Computed maximum shift of a host atom and gap between filled and empty levels of selected point defects in crystals that contain zinc

The table lists the maximum shift of a host atom and gap between filled and empty levels of 12 point defects in crystals that contain zinc, calculated with r2SCAN+D4 in the unnamed plane-wave code.

| crystal | crystal structure | defect | max. shift of a host atom (Å) | gap between filled and empty levels (eV) |
|---|---|---|---|---|
| MgZn3O4 | P3m1 | Zn interstitial, cell of 33 atoms | 0.81 | 0.6 |
| Zn7Te4S3 | Imm2 | S vacancy (site 2 of 2), cell of 27 atoms | 0.58 | 1.2 |
| Zn4SeS3 | P-43m | Se vacancy, cell of 31 atoms | 0.39 | 2.5 |
| MgZnCdO3 | P3m1 | Li interstitial, cell of 25 atoms | 0.35 | 0.0 |
| MgZn3Cd2O6 | Cm | O vacancy (site 1 of 6), cell of 35 atoms | 0.34 | 1.8 |
| Zn2CdTe3 | P3m1 | Cd-on-Zn antisite (site 1 of 2), cell of 24 atoms | 0.19 | 1.4 |
| Zn2Cd2SeS3 | P3m1 | Cd-on-Zn antisite (site 3 of 4), cell of 48 atoms | 0.17 | 1.4 |
| MgZnO2 | R-3m | Zn vacancy, cell of 31 atoms | 0.13 | 0.0 |
| MgZnCdTe3 | P3m1 | Cd interstitial, cell of 25 atoms | 0.13 | 0.2 |
| Mg3ZnO4 | Cmmm | Zn vacancy, cell of 31 atoms | 0.12 | 0.0 |
| Ca3Zn2Cu2P4 | P-3m1 | P vacancy (3-fold site), cell of 32 atoms | 0.05 | 0.0 |
| Mg3Zn2O5 | R-3m | Mg-on-Zn antisite, cell of 40 atoms | 0.02 | 3.4 |

The maximum shift of a host atom of the Zn interstitial in MgZn3O4, 0.81 Å, is the largest maximum shift of a host atom in the set. At the other end lies the Mg-on-Zn antisite in Mg3Zn2O5, with 0.02 Å. Within the present data, the gap between filled and empty levels gives no clear indication of the maximum shift of a host atom.